### Calculated band gaps for crystals that contain sulfur

I used VASP with LAK to calculate the band gaps of the 18 crystals that contain sulfur in this table. Before these calculations I had relaxed all crystal structures with HSE06. Unlike the other columns, the mean atomic mass follows directly from the formula.

| crystal | structure | mean atomic mass (u) | band gap (eV) |
|---|---|---|---|
| Pb7Se2S5 | C2/m | 126.3 | 1.04 |
| Cd4Te2SeS | Cm | 102.0 | 1.11 |
| Cd4TeSeS2 | Cm | 90.0 | 1.09 |
| Cd4SeS3 | Cm | 78.1 | 1.71 |
| SrAg2S2 | I4_1/amd | 73.5 | 2.73 |
| InS | I4/mmm | 73.4 | 0.64 |
| AgSbS2 | Pnma | 73.4 | 1.73 |
| CuSbS2 | Pnma | 62.4 | 1.21 |
| AgGaS2 | I-42d | 60.4 | 1.96 |
| MgZn3Cd2S6 | P31m | 53.1 | 2.73 |
| Mg5HgSe2S4 | P3m1 | 50.7 | 1.89 |
| Ag3TeC3S2N3 | Cm | 49.4 | 2.34 |
| ZnS | wurtzite | 48.7 | 3.18 |
| ZnS | R3m | 48.7 | 3.14 |
| ZnS | zinc blende | 48.7 | 3.11 |
| SrS3 | Aea2 | 46.0 | 1.64 |
| SrAlGaS4 | P4/nbm | 44.7 | 3.48 |
| AgCSN | R3m | 41.5 | 2.47 |

On the whole, the band gap is smaller where the mean atomic mass is higher. An exception is SrAg2S2: its mean atomic mass is higher than that of SrS3 (73.5 u against 46.0 u), yet its band gap is larger (2.73 eV against 1.64 eV). I see the same break in the pattern for ZnS (wurtzite) compared with AgCSN. ZnS (wurtzite) has a higher mean atomic mass, 48.7 u to 41.5 u, while its band gap (3.18 eV) is larger than that of AgCSN (2.47 eV). The 4 crystals that contain zinc have a mean band gap of 3.04 eV, the others one of 1.79 eV. The band gap ranges from 0.64 eV for InS to 3.48 eV for SrAlGaS4. The mean atomic mass is almost equal for SrAg2S2 and InS, 73.5 u against 73.4 u, yet the band gap differs clearly, 2.73 eV against 0.64 eV.